### Single layers: ionisation energy, band gap and electron affinity

The table lists the ionisation energy, band gap and electron affinity of 11 single layers, as calculated with HSE03 in VASP 6.6.1. The crystal structures were relaxed beforehand with PBE.

```
crystal   ionisation energy (eV)  band gap (eV)  electron affinity (eV)
HfO2                         8.9           6.24                     2.6
ScCl3                        9.0           5.21                     3.8
ZnCdCl4                      8.7           5.21                     3.5
ZnHgCl4                      8.2           3.53                     4.7
In8Se5S3                     6.4           2.14                     4.3
HfS2                         6.9           1.92                     5.0
MoS3                         7.1           1.80                     5.3
Sb2S3                        5.8           1.65                     4.2
ZrSn2S6                      7.2           1.58                     5.6
HfSe2                        6.0           1.14                     4.9
BiSbTe3                      5.5           1.04                     4.5
```

The ionisation energy ranges from 5.5 eV for BiSbTe3 to 9.0 eV for ScCl3. Where the ionisation energy is higher, the band gap is, as a rule, larger too. An exception is formed by ZrSn2S6 and In8Se5S3: the ionisation energy of ZrSn2S6 (7.2 eV) is higher than that of In8Se5S3 (6.4 eV), yet its band gap (1.58 eV) is smaller than that of In8Se5S3 (2.14 eV). Averaged over the 3 crystals that contain chlorine, the ionisation energy is 8.6 eV. For the other crystals the average is 6.7 eV.